Here are 9 platinum vacancies with their maximum shift of a host atom and defect formation energy. Every value comes from a PBE calculation in the unnamed plane-wave code.

| crystal | crystal structure | defect | max. shift of a host atom (Å) | defect formation energy (eV) |
|---|---|---|---|---|
| Pt | fcc | Pt vacancy, cell of 26 atoms | 0.063 | 0.698 |
| TiPt | Pmma | Pt vacancy, cell of 31 atoms | 0.116 | 1.306 |
| PdPtGe2 | Pmn2_1 | Pt vacancy, cell of 31 atoms | 0.170 | 1.462 |
| NiPtSiGe | P2_1/m | Pt vacancy, cell of 31 atoms | 0.184 | 1.987 |
| TiPtSn | half-Heusler | Pt vacancy, cell of 23 atoms | 0.186 | 3.471 |
| Al3CuPt | P3m1 | Pt vacancy, +2% biaxial strain in the (0001) plane, cell of 44 atoms | 0.224 | 3.113 |
| Pt3Te4 | R-3m | Pt vacancy (next to 3 Pt and 3 Te), cell of 27 atoms | 0.252 | 1.093 |
| Pt4Se7S | – | Pt vacancy (site 3 of 3), sheet, cell of 23 atoms | 0.680 | 3.407 |
| Cs2PtCl6 | Fm-3m | Pt vacancy, cell of 35 atoms | 1.940 | 4.541 |

The highest defect formation energy belongs to the Pt vacancy in Cs2PtCl6, at 4.541 eV, and the lowest defect formation energy to the Pt vacancy in Pt, at 0.698 eV. Sort by defect formation energy and the maximum shift of a host atom mostly climbs along, though a few crystals step out of line. Take the Pt vacancy in NiPtSiGe and the Pt vacancy in Pt3Te4: the defect formation energy is higher for the Pt vacancy in NiPtSiGe (1.987 eV against 1.093 eV), but the maximum shift of a host atom is smaller (0.184 Å against 0.252 Å). All defects here are neutral. Their energies are for atoms exchanged with the pure elements.